Films that contain sulfur and their calculated mean nearest-neighbour distance and work function

For 11 films that contain sulfur, the mean nearest-neighbour distance and work function given below were obtained from PBEsol calculations performed with the unnamed code.

```
crystal            crystal structure                     film  mean nearest-neighbour distance (Å)  work function (eV)
InS(010)                        Pnnm                   16.0 Å                                2.552                 4.4
Zr2S(11-20)                CdI2 type                    7.0 Å                                2.484                 3.4
Ta10C3S5N2(11-20)                  –    8 Å, N at the surface                                2.217                 4.0
LuScS2(001)                        –  11 Å, Sc at the surface                                2.574                 2.9
HfSO(100)                          –    7 Å, S at the surface                                2.165                 4.2
LuYS2(001)                         –   11 Å, Y at the surface                                2.670                 2.5
CuAsS(001)                      Pnma                    5.4 Å                                2.154                 4.7
Pd4As4Se3S(110)                    –    9 Å, S at the surface                                2.389                 5.2
CoS(10-10)                 NiAs type                    8.6 Å                                2.215                 5.3
NbS(11-20)                 NiAs type                    4.9 Å                                2.421                 3.8
Zr4S3N(10-10)                      –   12 Å, N at the surface                                2.468                 3.0
```

Of all entries, CoS(10-10) shows the largest work function, 5.3 eV, and LuYS2(001) the smallest, 2.5 eV. For most of the crystals, a larger mean nearest-neighbour distance goes together with a smaller work function. An exception is InS(010): its mean nearest-neighbour distance (2.552 Å) is larger than that of NbS(11-20) (2.421 Å), yet its work function (4.4 eV) is larger than that of NbS(11-20) (3.8 eV). Although Ta10C3S5N2(11-20) and CoS(10-10) have nearly the same mean nearest-neighbour distance (2.217 Å and 2.215 Å), their work function differs markedly (4.0 eV and 5.3 eV).